Crystals of three elements: calculated formation energy and phonon-limited resistivity at 300 K

The table lists 9 crystals of three elements with their formation energy and phonon-limited resistivity at 300 K, calculated with PBEsol in ABINIT 10.8.3.

```
crystal            formation energy (eV/atom)  resistivity from phonons at 300 K (μΩ cm)
NbVMo2 (F-43m)                         −0.080                                       5.60
NbWMo2 (F-43m)                         −0.074                                       5.83
Li2ZnAl (F-43m)                        −0.221                                       5.91
Sr3InO (Pm-3m)                         −1.345                                      93.80
Ti2RuMo (Heusler)                      −0.394                                      10.07
HfTiC2 (P4/mmm)                        −0.915                                      17.76
TiNbN2 (P-6m2)                         −1.505                                      33.81
ZrNbN2 (P-6m2)                         −1.618                                      24.00
HfNbN2 (P-6m2)                         −1.604                                      24.30
```

Among these crystals, NbVMo2 has the lowest phonon-limited resistivity at 300 K, 5.60 μΩ cm, while that of Sr3InO is highest, 93.80 μΩ cm. A higher formation energy tends to go with a lower phonon-limited resistivity at 300 K in this table. The tendency does not hold for Sr3InO and ZrNbN2. Although Sr3InO has the higher formation energy, −1.345 eV/atom compared with −1.618 eV/atom, its phonon-limited resistivity at 300 K of 93.80 μΩ cm is higher than the 24.00 μΩ cm of ZrNbN2.